## Crystals that contain tellurium and their formation energy, density and Fermi velocity

The table below lists formation energy, density and Fermi velocity for 8 crystals that contain tellurium, all calculated with PBE in VASP 6.6.1.

| crystal | structure | formation energy (eV/atom) | density (g/cm³) | mean Fermi velocity (×10⁵ m/s) |
|---|---|---|---|---|
| Al2TeN | R-3m | 0.0035 | 5.10 | 7.785 |
| AlInTe2 | R-3m | −0.2957 | 5.64 | 6.860 |
| Hg2TeSe | P4/mmm | −0.0136 | 9.40 | 6.344 |
| Zn2TeSe | R-3m | −0.2705 | 6.46 | 5.862 |
| InAuTeSe | R3m | −0.2595 | 6.66 | 4.269 |
| MnCrTe2 | R3m | 0.0495 | 4.79 | 3.430 |
| GaAgTe2 | R3m | −0.2059 | 5.57 | 3.252 |
| YNbTe2 | P-3m1 | −0.6686 | 7.28 | 2.918 |

Al2TeN shows the highest Fermi velocity in the table (7.785 ×10⁵ m/s), while YNbTe2 shows the lowest (2.918 ×10⁵ m/s). In this set, the formation energy does not follow the Fermi velocity in any recognizable way.